**Films with (001) faces that contain iridium: mean nearest-neighbour distance and work function**

For each of 12 films with (001) faces that contain iridium, the mean nearest-neighbour distance and work function were calculated with PBE in VASP 6.6.1 and entered in the table below.

```
crystal          crystal structure                     film  mean nearest-neighbour distance (Å)  work function (eV)
Pd3Ir2(001)                      –  10 Å, Ir at the surface                                2.711                5.69
IrO2(001)                   rutile                    8.0 Å                                1.942                5.07
Ag3Ir2(001)                      –  10 Å, Ir at the surface                                2.855                5.60
NbIrGe(001)                   Pnma                    7.5 Å                                2.553                4.46
NiPd2IrGe2(001)              P-4m2                    6.4 Å                                2.572                4.62
IrSi(001)                     Pnma                    9.5 Å                                2.397                4.75
Al9Ir2(001)                 P2_1/c                    4.4 Å                                2.458                4.41
CoIrSiGe(001)                 P2_1                    4.8 Å                                2.320                4.66
Ir(001)                        fcc                    9.7 Å                                2.677                5.58
Pt4Ir(001)                    I4/m                    5.9 Å                                2.712                5.65
Na4IrO4(001)                  I4/m                    9.5 Å                                2.098                3.35
IrMo(001)                     Pmma                    9.7 Å                                2.705                5.04
```

Pd3Ir2(001) shows the largest work function in the table (5.69 eV), Na4IrO4(001) the smallest (3.35 eV). Sorting the table by mean nearest-neighbour distance shows the work function increasing for the most part. A departure from this is found for NbIrGe(001) and IrO2(001). Although the mean nearest-neighbour distance of NbIrGe(001) is larger (2.553 Å versus 1.942 Å), its work function is smaller (4.46 eV versus 5.07 eV).